This table contains calculated band gaps for 12 crystals of four elements. Method: G0W0@HSE06. Program: VASP. Lattice parameters and atomic positions come from an earlier relaxation with r2SCAN. Unlike the other quantities, the mean atomic mass requires no calculation beyond the formula.

```
crystal             band gap (eV)  mean atomic mass (u)
Zn3CdTe2Se2 (P3m1)          1.221                    90
Ga2BAs2P (Imm2)             1.270                    55
Ga2InAs2P (Imm2)            1.627                    73
Ag2BiSbO4 (C2)              2.268                    76
Zn2CdSeS2 (P3m1)            2.724                    64
Cs2BiSbO4 (C2)              4.119                    83
Ba2ZrTiO6 (P4mm)            4.414                    51
ZnGa2SiN4 (I-42m)           4.479                    36
LaAl2BiO6 (P4/mmm)          4.545                    50
ZrHf2TiO8 (C2/m)            4.641                    52
Ba2TiSnO6 (P4mm)            4.765                    54
Zr2SiGeO8 (I-4m2)           7.401                    34
```

Across the table, the band gap ranges from 1.221 eV for Zn3CdTe2Se2 to 7.401 eV for Zr2SiGeO8. A higher mean atomic mass mostly goes with a smaller band gap in this set. Against the trend, Cs2BiSbO4, although its mean atomic mass (83 u) is higher than that of Ga2BAs2P (55 u), has a band gap of 4.119 eV, which is larger than the 1.270 eV of Ga2BAs2P. A further exception is Ba2TiSnO6: its mean atomic mass is higher than that of ZnGa2SiN4 (54 u against 36 u), yet its band gap is larger (4.765 eV against 4.479 eV).